# Longitudinal speed of sound, elastic constant C33 and transverse speed of sound in a set of crystals of space group R-3m that contain platinum

The table below lists the longitudinal speed of sound, elastic constant C33 and transverse speed of sound of 11 crystals of space group R-3m that contain platinum, all calculated with PET-OMat-S in UPET 0.3.1.

| crystal | longitudinal speed of sound (km/s) | C33 (GPa) | transverse speed of sound (km/s) |
|---|---|---|---|
| Ag4Pt | 3.595 | 169 | 1.67 |
| Cu2AgPt | 4.173 | 225 | 2.01 |
| Cu4Pt | 4.563 | 253 | 2.30 |
| MnNi2Pt | 4.572 | 298 | 2.43 |
| AlCu2Pt | 4.669 | 280 | 2.33 |
| CoPt3Si8 | 4.761 | 204 | 1.73 |
| CoNi2Pt | 5.225 | 360 | 2.79 |
| Ni2PtRu | 5.260 | 388 | 2.81 |
| Ni6Pt | 5.487 | 365 | 2.91 |
| FePtSi4 | 5.554 | 240 | 2.57 |
| Al4NiPtRu2 | 5.875 | 333 | 3.15 |

As a rule, though not a strict one, the crystals with a higher elastic constant C33 are also those with a higher transverse speed of sound. One exception is AlCu2Pt compared with FePtSi4. Although the elastic constant C33 of AlCu2Pt is higher, at 280 GPa against 240 GPa, its transverse speed of sound of 2.33 km/s is lower than the 2.57 km/s of FePtSi4. The mean transverse speed of sound is 2.82 km/s for the 5 crystals that contain nickel and 2.10 km/s for all the others.